# Effective electron mass and band gap for a set of crystals of space group Cm

Calculations with LDA in SIESTA 5.4.2 were carried out for 17 crystals of space group Cm, and the resulting effective electron mass and band gap are tabulated below. All structures used here had been relaxed beforehand, with PBEsol.

| crystal | electron mass (mₑ) | band gap (eV) |
|---|---|---|
| Rb3KTa4O12 | 2.83 | 3.47 |
| MgZnSi2O6 | 0.36 | 3.34 |
| Ga2SiGeO7 | 0.32 | 2.62 |
| Y3ScSi6N8O6 | 1.09 | 2.51 |
| Zn2Al3GaO8 | 0.31 | 2.48 |
| YSc3Si6N8O6 | 1.08 | 2.39 |
| Hf2Si3GeN8 | 0.38 | 1.78 |
| HfSi3Ge2N8 | 0.38 | 1.35 |
| YSc2In3N6 | 0.15 | 1.07 |
| YSc2Ga3N6 | 0.43 | 0.83 |
| YSc2Al3N6 | 0.33 | 0.71 |
| Al2GaIn2As5 | 0.04 | 0.55 |
| NaLiAs2Se4 | 0.10 | 0.52 |
| Si9Ge | 0.26 | 0.47 |
| Ge2TeS | 0.18 | 0.46 |
| MnCdTeSe | 0.14 | 0.44 |
| Al2GaBAs4 | 0.23 | 0.35 |

A tendency can be seen in the table: where the band gap is larger, the effective electron mass is usually larger too. If Ga2SiGeO7 is compared with YSc2Ga3N6, the tendency is seen to be reversed. The band gap of Ga2SiGeO7 (2.62 eV) is larger than that of YSc2Ga3N6 (0.83 eV), whereas its effective electron mass (0.32 mₑ) is smaller than that of YSc2Ga3N6 (0.43 mₑ). A second departure from the trend is seen for Al2GaIn2As5 and Al2GaBAs4. Here the larger band gap is held by Al2GaIn2As5, at 0.55 eV as opposed to 0.35 eV, whereas its effective electron mass of 0.04 mₑ is smaller than the value of 0.23 mₑ calculated for Al2GaBAs4. Band gaps obtained with LDA tend to fall below the measured values.